### Table of maximum shift of a host atom, outward shift of the neighbours and defect formation energy for point defects in crystals that contain bismuth

I calculated the maximum shift of a host atom, outward shift of the neighbours and defect formation energy of 10 point defects in crystals that contain bismuth with r2SCAN in the unnamed code, and the table below lists the results.

\begin{tabular}{lrrrrr}
\hline
crystal & crystal structure & defect & max. shift of a host atom (Å) & mean outward shift of neighbours (Å) & defect formation energy (eV) \\
\hline
Li4CuAgBi2 & R3m & Ag-on-Cu antisite, cell of 32 atoms & 0.102 & 0.074 & -0.26 \\
LaPtBi & half-Heusler & Pt vacancy, cell of 23 atoms & 0.113 & -0.030 & 1.04 \\
HfPdBi & I4mm & Hf-on-Bi antisite, cell of 27 atoms & 0.234 & -0.087 & -0.68 \\
AlInBiAs & Pm & Bi-on-In antisite (site 1 of 2), cell of 32 atoms & 0.304 & 0.154 & 1.06 \\
LiRuBi2O6 & P2\_1/c & O vacancy (4-fold site), cell of 39 atoms & 0.317 & 0.083 & 3.09 \\
Y2BiO2 & I4/mmm & Y vacancy, cell of 24 atoms & 0.336 & 0.113 & 7.77 \\
Ba6Bi3O2 & I4/mmm & O vacancy, cell of 32 atoms & 0.387 & 0.264 & 3.90 \\
NbIr2BiS8 & – & Ir vacancy (site 2 of 2), sheet, cell of 35 atoms & 0.601 & 0.124 & 4.14 \\
RuBi6O12 & R-3 & Bi vacancy, cell of 37 atoms & 0.614 & 0.248 & 4.75 \\
Bi2Se & P-3m1 & Bi vacancy (site 2 of 4), cell of 35 atoms & 1.282 & 0.157 & 1.10 \\
\hline
\end{tabular}

In this set the defect formation energy is lowest for the Hf-on-Bi antisite in HfPdBi (-0.68 eV) and highest for the Y vacancy in Y2BiO2 (7.77 eV). Where the maximum shift of a host atom is larger, the defect formation energy tends to be higher too, with some exceptions. The Bi vacancy in Bi2Se does not fit this: its maximum shift of a host atom is larger than that of the Y vacancy in Y2BiO2 (1.282 Å against 0.336 Å), yet its defect formation energy is lower (1.10 eV against 7.77 eV). I get a mean defect formation energy of 4.88 eV for the 4 crystals that contain oxygen and 1.07 eV for the remaining ones.